We begin with a table of 10 films that contain magnesium, giving the surface energy, electron affinity and ionisation energy of each as calculated with PBEsol in the program GPAW.

```
crystal           crystal structure    film  surface energy (J/m²)  electron affinity (eV)  ionisation energy (eV)
MgCdF4(100)                    Cmmm  13.9 Å                   0.60                    5.18                    8.24
MgZnHF3(110)                   Cmcm  13.5 Å                   0.56                    2.67                    7.76
K2MgCl4(100)                 I4/mmm   9.8 Å                   0.18                    1.76                    6.29
MgS(11-20)                 wurtzite   6.0 Å                   0.63                    2.99                    6.22
Mg4TeSeS2(11-20)               P3m1   8.4 Å                   0.41                    3.35                    5.81
MgZnCdO3(11-20)                P3m1   6.6 Å                   0.96                    4.36                    5.73
MgZn2CdO4(010)                 Amm2   7.8 Å                   2.46                    5.55                    5.58
MgZr2O5(001)                   Cmcm  15.6 Å                   1.63                    1.53                    5.40
MgO(11-20)                 P6_3/mmc   7.0 Å                   1.24                    2.30                    5.35
MgZrSb2(11-20)                 R-3m   4.0 Å                   0.73                    4.23                    5.11
```

At one end of the range of ionisation energies stands MgCdF4(100), with 8.24 eV. At the other end is MgZrSb2(11-20), with 5.11 eV. As a general tendency, where the ionisation energy is higher, the surface energy is lower.

Compare MgZn2CdO4(010) with MgZrSb2(11-20): MgZn2CdO4(010) has the higher ionisation energy, 5.58 eV as against 5.11 eV, and yet its surface energy (2.46 J/m²) is higher than that of MgZrSb2(11-20) (0.73 J/m²). Taking the 4 crystals that contain oxygen on their own, we find a mean ionisation energy of 5.52 eV. For the remainder the mean is 6.57 eV.